# Bulk modulus and mean nearest-neighbour distance of crystals of four elements

Values of bulk modulus and mean nearest-neighbour distance for 11 crystals of four elements. They were calculated in VASP with PBE. Mean atomic mass comes from the formula alone, not from the calculations.

```
crystal    structure  mean atomic mass (u)  bulk modulus (GPa)  mean nearest-neighbour distance (Å)
KHf2BiO6      P4/mmm                  70.1              162.45                               2.2203
Ba2TaInO6     P4/mmm                  66.6              135.52                               2.2042
Ba2ZrTiO6       P4mm                  51.0              134.40                               2.1963
Mg2ZnCdO4         Pm                  36.3              110.37                               2.0185
Al2BP2N         P3m1                  23.5              108.88                               1.9586
NaLiSc2F8       P2/m                  22.7               62.71                               2.1239
MgCd2Se2S       Imm2                  73.2               47.92                               2.5551
AlGaInSb3       Imm2                  96.1               41.03                               2.7329
CaLiAlP2        Pmmm                  27.2               40.18                               2.5604
BaSr2PbO      P4/mmm                 107.2               38.28                               2.8743
K5PS4Cl2        Amm2                  35.5               12.88                               2.6764
```

There is a tendency here. Crystals with a higher bulk modulus usually have a smaller mean nearest-neighbour distance. An example that breaks the trend is KHf2BiO6, whose bulk modulus of 162.45 GPa is higher than the 108.88 GPa of Al2BP2N, but whose mean nearest-neighbour distance of 2.2203 Å is larger than the 1.9586 Å of Al2BP2N. A further case runs against the trend. Ba2TaInO6 has a higher bulk modulus than Mg2ZnCdO4 (135.52 GPa and 110.37 GPa). Even so, the mean nearest-neighbour distance of Ba2TaInO6 is larger than that of Mg2ZnCdO4 (2.2042 Å and 2.0185 Å). For mean nearest-neighbour distance, the top value is 2.8743 Å, for BaSr2PbO. The bottom value is 1.9586 Å, for Al2BP2N.